Calculated lattice parameter a and minimum direct gap for crystals with the fluorite structure

Let's look at 10 crystals with the fluorite structure. We use Quantum ESPRESSO with PBE+D3(BJ) to calculate their lattice parameter a and minimum direct gap, and the table sums them up.

```
crystal  a (Å)  minimum direct gap (eV)
CaF2     5.467                      7.5
SrF2     5.809                      7.0
BaF2     6.233                      6.8
BaCl2    7.286                      5.7
SrCl2    6.951                      5.5
CaCl2    6.656                      4.8
CdF2     5.453                      3.5
CdCl2    6.508                      2.4
BeCl2    5.929                      2.0
HgF2     5.613                      0.8
```

The minimum direct gap runs from 0.8 eV for HgF2 up to 7.5 eV for CaF2. Sorting by lattice parameter a doesn't sort the crystals by minimum direct gap in any clear way.

The minimum direct gap decreases all the way along this series, where only one element moves down its group: CaF2 7.5 eV, SrF2 7.0 eV, BaF2 6.8 eV. CaF2 and CdF2 have almost the same lattice parameter a, 5.467 Å and 5.453 Å, but their minimum direct gap differs clearly: 7.5 eV against 3.5 eV.